This table brings together the maximum lasting d-shell moment, band gap and maximum instantaneous d-shell moment of 9 crystals that contain oxygen. The numbers come from calculations with PBEsol+DMFT in w2dynamics 1.1.5 on the bands of Quantum ESPRESSO 7.5. Structural relaxation was done in a separate step with r2SCAN, ahead of these calculations. The DMFT results are for the paramagnetic state at 600 K. Mean atomic masses are included for reference. They come from the formulas, not from the calculations.

| crystal | max. lasting moment of a d shell (μB) | mean atomic mass (u) | band gap (eV) | max. instantaneous moment of a d shell (μB) |
|---|---|---|---|---|
| TiGeO4 (I4_1/a) | 0.04 | 30.7 | 3.92 | 1.154 |
| SrNiO2 (Cmcm) | 1.88 | 44.6 | 3.51 | 1.919 |
| Ti2N2O (Cmc2_1) | 0.05 | 27.9 | 3.07 | 1.326 |
| Ba3PdO4 (I4/mmm) | 0.03 | 72.8 | 2.86 | 0.854 |
| NiCu3O4 (Fmmm) | 1.79 | 39.2 | 2.06 | 1.846 |
| TiVO4 (P2_12_12_1) | 0.96 | 27.1 | 0.31 | 1.558 |
| NbRuO4 (Pmn2_1) | 0.35 | 43.0 | 0.00 | 1.384 |
| SrVO3 (cubic perovskite) | 0.40 | 37.3 | 0.00 | 1.578 |
| LuCuO3 (cubic perovskite) | 0.09 | 57.3 | 0.00 | 0.953 |

Across this set, knowing the band gap of a crystal says little about its maximum lasting d-shell moment.